Density, volume per atom, formation energy and density of states near the Fermi level in crystals that contain selenium

Here we look at 9 crystals that contain selenium. The table shows their density, volume per atom, formation energy and density of states near the Fermi level. We calculated these values with PBE+D3, using CP2K 2026.2.

| crystal | density (g/cm³) | volume per atom (Å³) | formation energy (eV/atom) | DOS within 0.2 eV of the Fermi level (states/eV per atom) |
|---|---|---|---|---|
| Ag2PSe (R-3m) | 7.2 | 18.788 | 0.16 | 0.52 |
| Ag2SeS (R-3m) | 7.1 | 19.028 | -0.05 | 0.52 |
| AsHSe3 (R-3) | 5.7 | 18.307 | 0.24 | 0.50 |
| Ag2TeSe (R-3m) | 7.9 | 22.197 | -0.04 | 0.49 |
| GaAuTeSe (P-6m2) | 6.9 | 28.618 | -0.04 | 0.43 |
| GaIn2SeS3 (P3m1) | 4.5 | 25.122 | -0.58 | 0.43 |
| Zn2HgSe3 (Immm) | 7.6 | 20.619 | -0.32 | 0.39 |
| Ga2TeSe2 (R-3m) | 5.8 | 24.250 | -0.38 | 0.29 |
| Sn2TeSeS2 (P3m1) | 5.3 | 26.323 | -0.28 | 0.24 |

Now compare the density of states near the Fermi level with the volume per atom. Crystals with a higher density of states near the Fermi level mostly have a smaller volume per atom. This is a tendency, not a strict rule. Not every crystal follows this trend. Compare GaAuTeSe with Ga2TeSe2. GaAuTeSe has the higher density of states near the Fermi level of the two, 0.43 states/eV per atom against 0.29 states/eV per atom. Yet its volume per atom is larger, 28.618 Å³ against 24.250 Å³. Some crystals contain gallium. There are 3 of them. On average, their volume per atom is 25.997 Å³. For the others, the average is 20.877 Å³.